**Elastic constant C44 and volume per atom for a set of crystals of four elements**

Calculations with PBEsol in VASP were performed for 10 crystals of four elements, and the resulting elastic constant C44 and volume per atom are collected in the table below.

| crystal | C44 (GPa) | volume per atom (Å³) |
|---|---|---|
| Y2Sc5GaN8 (P4/mmm) | 139.76 | 11.9 |
| Zr3Al3Cu2Rh (P-62m) | 95.13 | 16.5 |
| TaNb2Ru2W (P4mm) | 86.03 | 15.8 |
| ZrTiPb2O6 (P4/mmm) | 78.06 | 13.1 |
| ZnAl2SiAs4 (I-42m) | 53.69 | 22.2 |
| Ga3InAsP3 (P3m1) | 34.95 | 22.0 |
| BeAg2SnSe4 (I-42m) | 24.00 | 23.8 |
| Cs2GaAgF6 (Fm-3m) | 17.20 | 16.8 |
| ZnHgTeSe (P3m1) | 15.09 | 28.3 |
| BaSrAsCl (P4/mmm) | 13.37 | 31.9 |

Crystals with a higher elastic constant C44 mostly have a smaller volume per atom. This does not hold for Zr3Al3Cu2Rh and ZrTiPb2O6. The elastic constant C44 of Zr3Al3Cu2Rh is higher (95.13 GPa against 78.06 GPa), but its volume per atom is larger (16.5 Å³ against 13.1 Å³). A further exception is given by ZnAl2SiAs4 and Cs2GaAgF6. The higher elastic constant C44 is found for ZnAl2SiAs4 (53.69 GPa against 17.20 GPa), yet its volume per atom (22.2 Å³) is larger than that of Cs2GaAgF6 (16.8 Å³).